**Computed lattice parameter c, volume per atom, band gap and density across crystals of space group R3**

Using CP2K with revPBE+D3(BJ), we obtained the lattice parameter c, volume per atom, band gap and density of 7 crystals of space group R3, listed below.

| crystal | c (Å) | volume per atom (Å³) | band gap (eV) | density (g/cm³) |
|---|---|---|---|---|
| LuAl2GaO6 | 13.66 | 10.01 | 3.9 | 6.5 |
| Al2GaInO6 | 13.62 | 9.91 | 3.1 | 5.6 |
| Mg2GeSnO6 | 13.90 | 10.74 | 3.0 | 5.2 |
| AlGa2InO6 | 13.50 | 10.25 | 2.5 | 6.1 |
| AlGaIn2O6 | 13.61 | 10.82 | 2.0 | 6.5 |
| AlGa2InS6 | 16.57 | 18.49 | 1.2 | 4.3 |
| AlGa2InSe6 | 17.56 | 21.94 | 0.0 | 5.7 |

At the two ends of the volume per atom range sit AlGa2InSe6, with 21.94 Å³, and Al2GaInO6, with 9.91 Å³. Crystals with a larger band gap tend to have a smaller volume per atom. LuAl2GaO6 and Al2GaInO6 go against this trend: LuAl2GaO6 has the larger band gap of the two (3.9 eV against 3.1 eV), yet its volume per atom is larger (10.01 Å³ against 9.91 Å³). The volume per atom grows steadily as one element is replaced by the next heavier one in its group (AlGa2InO6 10.25 Å³, AlGa2InS6 18.49 Å³, AlGa2InSe6 21.94 Å³). With revPBE+D3(BJ), calculated band gaps tend to come out smaller than measured values.